## Point defects in crystals that contain sulfur: maximum gap near the Fermi level and maximum atomic spin moment

Listed below are 13 point defects in crystals that contain sulfur with their maximum gap near the Fermi level and maximum atomic spin moment, as computed with SCAN in VASP 6.6.1. The structures used here had been relaxed previously with a separate method, r2SCAN.

\begin{tabular}{lrrrr}
\hline
crystal & crystal structure & defect & max. gap near the Fermi level (eV) & max. spin moment of an atom (μB) \\
\hline
Pb5Se2S3 & R-3m & Pb vacancy (site 2 of 3), cell of 29 atoms & 0.88 & 0.00 \\
Rb4TeS & R-3m & Rb vacancy (4-fold site), cell of 23 atoms & 2.05 & 0.15 \\
SiS2 & I-42d & Cu-doped, cell of 24 atoms & 2.92 & 0.16 \\
HgS & P3\_221 & Sb-doped, cell of 24 atoms & 0.68 & 0.26 \\
MgCdS2 & P3m1 & P-doped, cell of 36 atoms & 1.51 & 0.28 \\
HfS2 & I-42d & 25\% Al & 1.68 & 0.30 \\
MgS & wurtzite & 4.17\% As & 2.47 & 0.33 \\
CsLaS2 & R-3m & As-doped, cell of 28 atoms & 1.43 & 0.34 \\
ZnS & zinc blende & Si-doped, cell of 32 atoms & 1.53 & 0.36 \\
AlGaS3 & Cm & Al vacancy (4-fold site), cell of 29 atoms & 0.82 & 0.39 \\
Mg2ZnCdS2O2 & Pm & 25\% N & 0.31 & 0.54 \\
Sn2SO3 & R-3m & Sn vacancy (6-fold site), cell of 23 atoms & 1.86 & 0.64 \\
MnS & R-3m & Sb-doped, cell of 28 atoms & 1.11 & 4.36 \\
\hline
\end{tabular}

No clear relation between the maximum gap near the Fermi level and the maximum atomic spin moment is apparent in the table. The largest and smallest values of the maximum gap near the Fermi level are those of Cu-doped SiS2 (2.92 eV) and Mg2ZnCdS2O2 with 25% N (0.31 eV).